**Computed surface energy, electron affinity, ionisation energy and band gap for films with (100) faces**

Each row holds one of 7 films with (100) faces, together with its surface energy, electron affinity, ionisation energy and band gap. The values come from PBE calculations run in VASP 6.6.1.

```
crystal	crystal structure	film	surface energy (J/m²)	electron affinity (eV)	ionisation energy (eV)	band gap (eV)
Si2PbC3(100)	Imm2	9.8 Å	1.9	4.841	5.0	0.192
SrTiO3(100)	I4/mcm	11.1 Å	0.9	3.687	6.2	2.489
ZnCd2Se3(100)	I-4m2	4.3 Å	0.2	3.767	5.7	1.930
GaAlN2(100)	Pca2_1	5.5 Å	1.7	3.473	5.6	2.144
MgCd3HgTe5(100)	Imm2	9.4 Å	0.2	4.086	5.3	1.200
LuInO3(100)	C2/m	11.7 Å	0.9	4.172	6.2	2.068
CO2(100)	P4_12_12	4.1 Å	-1.0	3.310	8.1	4.765
```

The largest electron affinity in the table belongs to Si2PbC3(100), at 4.841 eV, and the smallest to CO2(100), at 3.310 eV. Across the table, a smaller band gap is mostly found in crystals whose electron affinity is larger. For SrTiO3(100) and GaAlN2(100) the tendency is reversed: electron affinity 3.687 eV against 3.473 eV, band gap 2.489 eV against 2.144 eV, so SrTiO3(100) has the larger electron affinity but the larger band gap.